**Computed densities of states near the Fermi level for crystals that contain molybdenum**

Using VASP and RPBE, we obtained the densities of states near the Fermi level of 14 crystals that contain molybdenum, listed in the table that follows. Before the calculations reported here, each structure was relaxed with PBE. The mean atomic mass is not produced by the calculations but is fixed by the formula.

| crystal | DOS within 0.2 eV of the Fermi level (states/eV per atom) | mean atomic mass (u) |
|---|---|---|
| TiMoSi4 (F222) | 0.4 | 42.7 |
| MoSiGe (Cmmm) | 0.1 | 65.6 |
| PdMoGe (P-62m) | 0.9 | 91.7 |
| MoSiC2 (R3m) | 0.4 | 37.0 |
| WMoN2 (P-6m2) | 0.6 | 77.0 |
| NbMoN2 (P6_3/mmc) | 0.3 | 54.2 |
| VMoN2 (P-6m2) | 0.6 | 43.7 |
| Ru2Mo (cubic Laves) | 1.4 | 99.4 |
| Na2ReMoO6 (R-3) | 0.3 | 42.4 |
| Co6WMo (P4/mmm) | 0.7 | 79.2 |
| TaCo6Mo (P4/mmm) | 0.8 | 78.8 |
| SrMoO3 (cubic perovskite) | 0.4 | 46.3 |
| CoRuMo2Si2 (Pmmm) | 0.7 | 68.0 |
| AlCo6Mo (P4/mmm) | 1.2 | 59.6 |

Looking at the density of states near the Fermi level, the largest value belongs to Ru2Mo (1.4 states/eV per atom) and the smallest to MoSiGe (0.1 states/eV per atom). Crystals with a higher mean atomic mass tend to have a higher density of states near the Fermi level as well, though not necessarily without exceptions. Compare MoSiGe and TiMoSi4. MoSiGe has the higher mean atomic mass, 65.6 u against 42.7 u, yet the density of states near the Fermi level of MoSiGe, at 0.1 states/eV per atom, is lower than the 0.4 states/eV per atom of TiMoSi4. The tendency also fails for Co6WMo compared with AlCo6Mo. The mean atomic mass of Co6WMo is higher (79.2 u against 59.6 u), and yet its density of states near the Fermi level is lower than that of AlCo6Mo (0.7 states/eV per atom against 1.2 states/eV per atom). The mean density of states near the Fermi level is 0.4 states/eV per atom among the 4 entries that contain silicon and 0.7 states/eV per atom among those that do not.